Band gaps across crystals of space group C2/m, computed values

For 9 crystals of space group C2/m we computed the band gaps with r2SCAN+rVV10 in VASP, and the results are collected in the table. The crystal structures were relaxed beforehand with rev-vdW-DF2, a different method from the one used for these values. The mean atomic mass is included for reference and is simply worked out from the formula of each crystal.

```
crystal  band gap (eV)  mean atomic mass (u)
W2Te3Se          0.882                138.24
MnI2             2.187                102.91
AlTlBr4          2.876                 91.83
RhAsSe3          0.000                 82.95
SnPbCl4          2.695                 77.95
AlBSb2           0.000                 70.33
AlBAs2           0.000                 46.91
AlBP2            0.000                 24.93
AlBN2            3.418                 16.45
```

Knowing the mean atomic mass of a crystal in this table tells you little about its band gap.